Net spin moment per atom and density of states near the Fermi level for a set of crystals of two elements

For 17 crystals of two elements, the net spin moment per atom and density of states near the Fermi level were calculated with PBEsol. The calculations were run in PySCF, and the results are collected in the table below. The structures were not relaxed at the level used here. They were relaxed beforehand with PBE. Unlike the other columns, the mean atomic mass comes from the formula alone.

| crystal | structure | net moment per atom (μB) | mean atomic mass (u) | DOS within 0.2 eV of the Fermi level (states/eV per atom) |
|---|---|---|---|---|
| CrSi | P2_13 | 0.27 | 40 | 1.0 |
| DyEr | WC type | 4.30 | 165 | 5.2 |
| Ni3Ag | Fm-3m | 0.41 | 71 | 1.6 |
| CoRh | WC type | 1.25 | 81 | 1.1 |
| RuMo | CsCl type | 0.25 | 99 | 2.0 |
| ErLu | WC type | 1.62 | 171 | 3.9 |
| SmCd | CsCl type | 3.12 | 131 | 4.7 |
| MnSi | P2_13 | 0.51 | 42 | 0.6 |
| CoRh | P4/mmm | 0.94 | 81 | 1.2 |
| NdS | rock salt | 1.80 | 88 | 1.6 |
| ErBi | rock salt | 1.36 | 188 | 6.0 |
| TiS | zinc blende | 0.38 | 40 | 1.3 |
| TiCo | CsCl type | 0.00 | 53 | 1.4 |
| ErY | WC type | 1.94 | 128 | 1.6 |
| CoRh | CsCl type | 1.58 | 81 | 1.4 |
| ErZn | CsCl type | 1.60 | 116 | 1.0 |
| PrHg2 | P6/mmm | 0.95 | 181 | 3.4 |

In general, the net spin moment per atom rises with the mean atomic mass, though not in every case. The tendency does not hold for PrHg2 and NdS. Of the two, PrHg2 has the higher mean atomic mass, at 181 u compared with 88 u. Its net spin moment per atom, however, is smaller: 0.95 μB compared with 1.80 μB.